Below are 6 crystals of space group Pna2_1 that contain oxygen with their formation energy, band gap and lattice parameter b. All values were calculated with r2SCAN in VASP 6.6.1.

\begin{tabular}{lrrr}
\hline
crystal & formation energy (eV/atom) & band gap (eV) & b (Å) \\
\hline
AlAgO2 & -2.147 & 1.2 & 6.969 \\
LiGaO2 & -2.252 & 3.9 & 6.358 \\
MgZnO2 & -2.299 & 2.7 & 6.492 \\
CdTiO3 & -2.551 & 2.7 & 5.321 \\
ScInO3 & -2.816 & 3.3 & 5.432 \\
LiAlO2 & -3.027 & 5.9 & 6.251 \\
\hline
\end{tabular}

AlAgO2 has the largest lattice parameter b in the table, at 6.969 Å, and CdTiO3 the smallest, at 5.321 Å. The table suggests that the lattice parameter b tends to be larger in crystals whose formation energy is higher, at least as a rule. There are exceptions, such as CdTiO3 compared with LiAlO2. The formation energy is higher for CdTiO3, at -2.551 eV/atom rather than -3.027 eV/atom, and yet the lattice parameter b is smaller, at 5.321 Å rather than 6.251 Å.